**Calculated ionisation energy and minimum direct gap of films that contain tellurium**

This page collects calculated ionisation energy and minimum direct gap for 13 films that contain tellurium. The calculations were carried out in the unnamed plane-wave code at the r2SCAN level.

```
crystal           crystal structure                     film  ionisation energy (eV)  minimum direct gap (eV)
Ge2Pb3Te5(11-20)                  –  11 Å, Ge at the surface                    4.76                    0.152
LaBiTeO2(100)                  I4mm                    6.1 Å                    4.60                    0.406
SnPb4Te2S3(010)                I4mm                    9.3 Å                    4.10                    0.565
CdPb4Te5(110)                  I4/m                   21.2 Å                    4.67                    1.031
HgZnTe2(110)                  I-42d                   13.4 Å                    5.25                    1.212
Ga2GeTe(110)                  I-42d                    8.4 Å                    4.85                    1.268
Ag2SiTe3(010)                Cmc2_1                    3.8 Å                    5.29                    1.695
MgHgTe2(110)                  I-42d                    9.1 Å                    5.64                    1.841
MgTe(10-10)               NiAs type                   14.5 Å                    5.95                    1.987
Zn5Te3S2(11-20)                 R3m                    6.1 Å                    5.73                    2.362
ZnHgTeSe(11-20)                P3m1                    4.3 Å                    5.80                    2.413
MgZn2Te3(100)                  Imm2                    8.7 Å                    5.67                    2.614
Zn4CdTe4Se(100)                Imm2                    4.3 Å                    5.70                    2.715
```

When the crystals are compared by ionisation energy, those with the higher values are mostly found to have a larger minimum direct gap too. This does not hold for every pair. MgTe(10-10) has a higher ionisation energy than MgZn2Te3(100) (5.95 eV against 5.67 eV), but a smaller minimum direct gap (1.987 eV against 2.614 eV).